Here we consider 13 crystals of two elements and report their density of states near the Fermi level and Fermi velocity, which were calculated at the PBEsol level with FLEUR. All calculations start from crystal structures that were first relaxed with PBE. The column for mean atomic mass is derived from the chemical formula rather than from the calculations.

```
crystal   structure  DOS within 0.2 eV of the Fermi level (states/eV per atom)  mean atomic mass (u)  mean Fermi velocity (×10⁵ m/s)
PtBi2     CdI2 type                                                       0.63                 204.3                           8.243
TbTe      rock salt                                                       6.14                 143.3                           0.537
TaNb      CsCl type                                                       1.50                 136.9                           5.275
InTe      rock salt                                                       0.50                 121.2                           9.301
ZnIn           Pmma                                                       0.39                  90.1                          11.830
LaMg      CsCl type                                                       1.04                  81.6                           3.474
MnPd           R-3m                                                       0.73                  80.7                           4.858
Co2Rh     CdI2 type                                                       1.27                  73.6                           3.128
Co3Mo    Cu3Au type                                                       1.01                  68.2                           2.193
Ga2Fe        P4/mmm                                                       0.79                  65.1                           2.819
ZnCu           Pmma                                                       0.26                  64.5                          11.635
LiIn          Fd-3m                                                       0.21                  60.9                           6.320
Mg3Sn    Cu3Au type                                                       0.41                  47.9                           9.583
```

A higher Fermi velocity generally goes along with a lower density of states near the Fermi level in this set. Not every pair follows this pattern. Although TaNb has a higher Fermi velocity than Ga2Fe, 5.275 ×10⁵ m/s versus 2.819 ×10⁵ m/s, its density of states near the Fermi level of 1.50 states/eV per atom is higher than that of Ga2Fe, which is 0.79 states/eV per atom.

The mean Fermi velocity is 9.150 ×10⁵ m/s among the 3 crystals that contain indium and 5.175 ×10⁵ m/s among the remaining ones. The highest Fermi velocity in the table belongs to ZnIn (11.830 ×10⁵ m/s), and the lowest to TbTe (0.537 ×10⁵ m/s).